This entry gives band gaps for 9 crystals of two elements. The values come from r2SCAN+D3(BJ) calculations in GPAW 26.7.0. Geometries were not relaxed here. They were taken from a relaxation with PBE+D3(BJ). Unlike the other columns, the mean atomic mass is derived from the formula.

| crystal | structure | mean atomic mass (u) | band gap (eV) |
|---|---|---|---|
| Sb2S3 | R-3m | 67.94 | 0.344 |
| In2Te3 | Imm2 | 122.49 | 0.500 |
| As2Se3 | C2/m | 77.35 | 0.600 |
| ZnSe2 | Pa-3 | 74.44 | 1.109 |
| SnO | Pmn2_1 | 67.35 | 1.578 |
| SiSe2 | Ibam | 62.01 | 1.800 |
| GeO2 | rutile | 34.88 | 1.968 |
| GaN | zinc blende | 41.87 | 2.242 |
| ZnCl2 | R-3m | 45.43 | 4.915 |

Mean atomic mass and band gap tend to move in opposite directions. Where the mean atomic mass is higher, the band gap is mostly smaller. Compare As2Se3 with Sb2S3. As2Se3 has the higher mean atomic mass (77.35 u against 67.94 u), but its band gap is larger (0.600 eV against 0.344 eV). Band gap ranges from 0.344 eV for Sb2S3 to 4.915 eV for ZnCl2.